# Results for point defects in crystals that contain niobium: distance to the site's neighbours, density of states near the Fermi level and substitution energy

The table below holds the distance to the site's neighbours, density of states near the Fermi level and substitution energy of 8 point defects in crystals that contain niobium. All values were calculated with PBEsol in VASP.

| crystal | crystal structure | defect | mean distance to neighbours (Å) | DOS within 0.4 eV of the Fermi level (states/eV per atom) | substitution energy (eV) |
|---|---|---|---|---|---|
| NbSiC2 | P3m1 | Zr-doped, cell of 32 atoms | 2.1565 | 0.35 | -0.30 |
| Nb6AlGa | Pm-3 | Pb-doped, cell of 32 atoms | 2.9625 | 1.21 | 1.14 |
| TaNbCr4 | F-43m | V-doped, cell of 24 atoms | 2.8444 | 1.00 | 0.58 |
| HfNbCN | P-6m2 | O-doped, cell of 32 atoms | 2.2672 | 0.27 | -3.05 |
| Li2NbOsO6 | R-3 | Bi-doped, cell of 40 atoms | 2.2338 | 0.46 | 6.35 |
| NbCo6Mo | P-6m2 | Au-doped, cell of 24 atoms | 2.5984 | 0.92 | 0.95 |
| HfTaNb2N4 | P3m1 | C-doped, cell of 32 atoms | 2.1973 | 0.24 | 1.65 |
| Nb2C | Pnma | N-doped, cell of 24 atoms | 2.1675 | 0.41 | -1.58 |

As a tendency, crystals whose density of states near the Fermi level is higher also have a larger distance to the site's neighbours. A counterexample is Zr-doped NbSiC2, whose density of states near the Fermi level of 0.35 states/eV per atom is higher than the 0.24 states/eV per atom of C-doped HfTaNb2N4, while its distance to the site's neighbours, 2.1565 Å, is smaller than the 2.1973 Å found for C-doped HfTaNb2N4. The distance to the site's neighbours of Pb-doped Nb6AlGa, 2.9625 Å, is the largest in the table, and that of Zr-doped NbSiC2, 2.1565 Å, is the smallest. The mean distance to the site's neighbours is 2.1971 Å for the 3 crystals that contain carbon and 2.5673 Å for all others. Energies are for neutral defects whose atoms are exchanged with the pure elements.